Calculated quantities: band gaps. Set: 15 crystals that contain zinc. Method: rSCAN. Program: VASP 6.6.1. Prior to these calculations, all structures were relaxed with r2SCAN. The mean atomic mass is not a calculated result. It follows directly from the chemical formula.

```
crystal              mean atomic mass (u)  band gap (eV)
ZnCdSi4O10 (Amm2)                    28.1            3.3
MgZnSi2O6 (Cm)                       24.2            2.4
ZnCdPb10Te12 (C2/m)                 157.5            0.4
Zn2GaCuTe4 (I-42m)                   96.8            1.1
ZnPbTe2 (R-3m)                      131.9            0.0
LiZnSb (P4/nmm)                      64.7            0.0
ZnGeAs2 (I-42d)                      72.0            0.6
CaZn3O4 (Amm2)                       37.5            1.6
Hf4ZnCdO10 (Amm2)                    65.7            4.1
V2Zn2O7 (C2/m)                       31.3            2.3
ZnHgO2 (Cmmm)                        74.5            0.0
Zn2GaCuSe4 (R3m)                     72.5            0.0
Zn3SiGe2C3S3 (P31m)                  41.8            1.8
ZnSnP2 (I-42d)                       61.5            1.3
Zn3CdTe2S2 (Cmm2)                    78.5            1.1
```

A higher mean atomic mass is mostly accompanied by a smaller band gap. Compare Zn2GaCuTe4 (mean atomic mass 96.8 u, band gap 1.1 eV) with LiZnSb (mean atomic mass 64.7 u, band gap 0.0 eV). Here the crystal with the higher mean atomic mass has the larger band gap. The 6 crystals that contain oxygen have a mean band gap of 2.3 eV. The others have a mean of 0.7 eV. The mean atomic mass is almost equal for LiZnSb (64.7 u) and Hf4ZnCdO10 (65.7 u). The band gap, however, differs clearly: 0.0 eV against 4.1 eV.